For 11 crystals that contain sulfur, mean nearest-neighbour distance, density and formation energy were calculated with PET-OMat-S using UPET. The results are given below. The column for mean atomic mass is derived from the composition alone.

```
crystal            mean nearest-neighbour distance (Å)  density (g/cm³)  formation energy (eV/atom)  mean atomic mass (u)
LiS (P6_3/mmc)                                   2.375              2.0                       -0.95                 19.50
LiScS2 (R3m)                                     2.398              2.1                       -1.53                 29.00
Mg5SeS4 (Cm)                                     2.478              2.3                       -1.38                 32.87
Mg4As2S (P3m1)                                   2.483              2.4                       -0.56                 39.87
KZrCuS3 (Cmcm)                                   2.500              3.6                       -1.29                 48.34
Cu6TeSCl2 (C2)                                   2.314              5.5                       -0.19                 61.18
Zn3Cd2SeS4 (R3m)                                 2.424              4.5                       -0.70                 62.82
Ge3Se2S (C2/m)                                   2.747              5.2                       -0.20                 67.98
Ge4SnSe3S2 (R-3m)                                2.797              5.2                       -0.24                 71.03
GaAuS2 (R-3m)                                    2.345              6.6                       -0.40                 82.70
InAgTeS (P1)                                     2.605              5.3                       -0.35                 95.59
```

On the whole, density follows formation energy. Entries with a higher formation energy mostly show a higher density. The tendency does not hold for Ge3Se2S compared with GaAuS2. Although the formation energy of Ge3Se2S is higher (-0.20 eV/atom against -0.40 eV/atom), its density, 5.2 g/cm³, is lower than the 6.6 g/cm³ of GaAuS2.